The table gives calculated values of the basal-plane Drude plasma energy, elastic constant C11 and elastic constant C33 for 7 crystals that contain rhodium. The calculations were done in VASP with PBE.

```json
[
  {"crystal": "Al3Ni2Rh (P4/mmm)", "basal-plane Drude plasma energy (eV)": 5.7, "C11 (GPa)": 247, "C33 (GPa)": 223},
  {"crystal": "Al2CuRh (P4/mmm)", "basal-plane Drude plasma energy (eV)": 5.5, "C11 (GPa)": 207, "C33 (GPa)": 185},
  {"crystal": "Al2NiRh (P4/mmm)", "basal-plane Drude plasma energy (eV)": 5.2, "C11 (GPa)": 243, "C33 (GPa)": 227},
  {"crystal": "Al2RhIr (P4/mmm)", "basal-plane Drude plasma energy (eV)": 4.6, "C11 (GPa)": 310, "C33 (GPa)": 302},
  {"crystal": "Al2PtRh (P4/mmm)", "basal-plane Drude plasma energy (eV)": 7.1, "C11 (GPa)": 200, "C33 (GPa)": 304},
  {"crystal": "Al3RhIr2 (P4/mmm)", "basal-plane Drude plasma energy (eV)": 4.3, "C11 (GPa)": 345, "C33 (GPa)": 329},
  {"crystal": "Al3Ni2Rh (P-3m1)", "basal-plane Drude plasma energy (eV)": 6.1, "C11 (GPa)": 285, "C33 (GPa)": 320}
]
```

When the crystals are compared, those with a higher basal-plane Drude plasma energy usually show a lower elastic constant C11, though there may be exceptions. Al3Ni2Rh (P-3m1) departs from this tendency: its basal-plane Drude plasma energy is higher than that of Al2CuRh (6.1 eV against 5.5 eV), yet its elastic constant C11 is higher (285 GPa against 207 GPa). Al2PtRh has the highest basal-plane Drude plasma energy in the table (7.1 eV), while the lowest basal-plane Drude plasma energy belongs to Al3RhIr2 (4.3 eV).